This table holds calculated formation energy and band gap for 12 crystals that contain iodine. The method was PBE, and the program was Quantum ESPRESSO 7.5. The mean atomic mass column follows directly from each formula.

\begin{tabular}{lrrr}
\hline
crystal & formation energy (eV/atom) & mean atomic mass (u) & band gap (eV) \\
\hline
CuIr2P2I2 (F-43m) & -0.0487 & 109 & 0.00 \\
Zr2Fe2AsI (R3m) & -0.3232 & 83 & 0.57 \\
Na2BiH2I (Pm) & -0.3696 & 64 & 0.36 \\
LiCuI2 (P4/mmm) & -0.6360 & 81 & 0.00 \\
CsCuI3 (P6\_3/mmc) & -0.7582 & 115 & 0.00 \\
TlI (rock salt) & -0.7804 & 166 & 2.22 \\
Cs2MnNiI6 (P-3m1) & -0.9223 & 114 & 0.55 \\
K2ReI3Cl3 (Fmm2) & -1.0241 & 83 & 0.76 \\
CsRb2Sn3I9 (P-3m1) & -1.0450 & 120 & 0.44 \\
Li4AgI5 (R-3m) & -1.0908 & 77 & 2.62 \\
CsPbICl2 (Pmmm) & -1.3976 & 108 & 2.67 \\
Ca2I2O (Cmmm) & -1.9366 & 70 & 1.86 \\
\hline
\end{tabular}

Crystals with a larger band gap mostly have a lower formation energy. The tendency fails for Zr2Fe2AsI and CsCuI3: band gap 0.57 eV against 0.00 eV, formation energy -0.3232 eV/atom against -0.7582 eV/atom. The crystal with the larger band gap, Zr2Fe2AsI, has the higher formation energy. Formation energy values of -0.7804 eV/atom for TlI and -1.0450 eV/atom for CsRb2Sn3I9 give another exception: the formation energy of TlI is higher, although its band gap is larger (2.22 eV against 0.44 eV). The formation energy is highest for CuIr2P2I2 and lowest for Ca2I2O. Mean formation energy: -0.4810 eV/atom for the 3 crystals that contain copper, -0.9877 eV/atom for the others.